**Project table of crystals with the wurtzite structure with c-axis phonon-limited hole mobility at 300 K, c-axis thermal expansion coefficient at 300 K and band gap**

We ran PBEsol calculations in Quantum ESPRESSO 7.5 on 9 crystals with the wurtzite structure and collected their c-axis phonon-limited hole mobility at 300 K, c-axis thermal expansion coefficient at 300 K and band gap in the table below. The mobility also draws on other calculations: HSE06 bands from VASP, and GGA electron–phonon couplings from Quantum ESPRESSO.

| crystal | c-axis phonon-limited hole mobility at 300 K (cm²/(V s)) | c-axis thermal expansion coefficient at 300 K (×10⁻⁶/K) | band gap (eV) |
|---|---|---|---|
| CdTe | 69 | 4.41 | 0.659 |
| GaP | 171 | 4.76 | 1.296 |
| AlP | 78 | 2.43 | 1.817 |
| AlSb | 367 | 3.95 | 0.968 |
| InP | 101 | 4.43 | 0.624 |
| BAs | 3204 | 4.10 | 1.012 |
| BP | 1639 | 2.94 | 0.826 |
| BN | 361 | 1.71 | 4.950 |
| SiC | 120 | 2.33 | 2.126 |

On the whole, the band gap goes down as the c-axis thermal expansion coefficient at 300 K goes up. Expect some exceptions. For GaP and BP the rule breaks down. The c-axis thermal expansion coefficient at 300 K is 4.76 ×10⁻⁶/K for GaP and 2.94 ×10⁻⁶/K for BP, while the band gap is 1.296 eV for GaP and 0.826 eV for BP, so the band gap of GaP is larger.

Do not expect a clean trend down the group here: in BN 4.950 eV, BP 0.826 eV, BAs 1.012 eV the band gap neither rises nor falls throughout. No crystal in the table has a band gap above that of BN (4.950 eV) or below that of InP (0.624 eV).

As a rule, PBEsol gives band gaps that are smaller than those measured.